## Computed bulk modulus and minimum optical phonon frequency of crystals that contain indium

Below are PET-OMat-S values of bulk modulus and minimum optical phonon frequency for 9 crystals that contain indium, obtained with UPET. Mean atomic masses derive from the chemical formulas, not from the calculations.

```
crystal     structure  bulk modulus (GPa)  mean atomic mass (u)  min. optical phonon at Γ (cm⁻¹)
Ga3InSb4         Amm2               41.56                101.38                               31
BaAl2In2         Imm2               42.40                 84.19                               38
ZnInAsTe          R3m               44.16                 95.68                               40
Mn4In5Ni       P4/mmm               67.56                 85.25                               42
Ga2InAsP2        Imm2               63.70                 65.19                               64
InNiCu           P3m1               94.69                 79.02                               73
InNi2Sb        Pmn2_1               89.06                 88.49                               78
LiInCo4Se8      F-43m               66.64                 70.66                               80
Al3InCu2         Fmm2               82.59                 53.81                               95
```

Bulk modulus and minimum optical phonon frequency tend to increase together across the table. The trend does not hold for InNiCu and LiInCo4Se8: with a higher bulk modulus (94.69 GPa against 66.64 GPa), InNiCu has a lower minimum optical phonon frequency (73 cm⁻¹ against 80 cm⁻¹). A mean bulk modulus of 83.77 GPa holds for the 3 crystals that contain nickel, compared with 56.84 GPa for the others. Mn4In5Ni and LiInCo4Se8 have nearly the same bulk modulus (67.56 GPa and 66.64 GPa) but clearly different minimum optical phonon frequencies (42 cm⁻¹ and 80 cm⁻¹). Among these crystals, InNiCu shows the highest bulk modulus and Ga3InSb4 the lowest, with 94.69 GPa and 41.56 GPa.